# Net spin moment per atom, degree of spin polarisation near the Fermi level and formation energy of crystals of space group Imm2

The table below holds 12 crystals of space group Imm2. Its columns give the net spin moment per atom, degree of spin polarisation near the Fermi level and formation energy. The values come from calculations with PBE in VASP 6.6.1.

```
crystal	net moment per atom (μB)	degree of spin polarisation (%)	formation energy (eV/atom)
CrWN2	0.370	39	-0.372
Zn2CuO3	0.160	72	-1.046
HfTiCrN3	0.349	22	-1.304
SrCaRu2O6	0.391	56	-1.811
CrNiTe2	0.766	10	-0.077
HfTiTaO6	0.111	95	-2.915
Sr2IrS2O2	0.039	2	-1.440
ZrTi2TaVN5	0.101	16	-1.403
TiNbCrN3	0.325	6	-1.055
TiNbO4	0.114	55	-2.774
CoNiCu	0.757	74	0.088
LaPrAl2Si2	0.386	76	-0.671
```

A larger net spin moment per atom usually means a higher formation energy in this table. The link is a tendency, not an exact one. Compare SrCaRu2O6 with Zn2CuO3. The net spin moment per atom of SrCaRu2O6 is larger, 0.391 μB against 0.160 μB. But the formation energy of SrCaRu2O6 is lower, -1.811 eV/atom against -1.046 eV/atom. CrNiTe2 has the largest net spin moment per atom here, 0.766 μB. Sr2IrS2O2 has the smallest, 0.039 μB. The 5 crystals that contain oxygen have a mean net spin moment per atom of 0.163 μB. The others have a mean of 0.436 μB.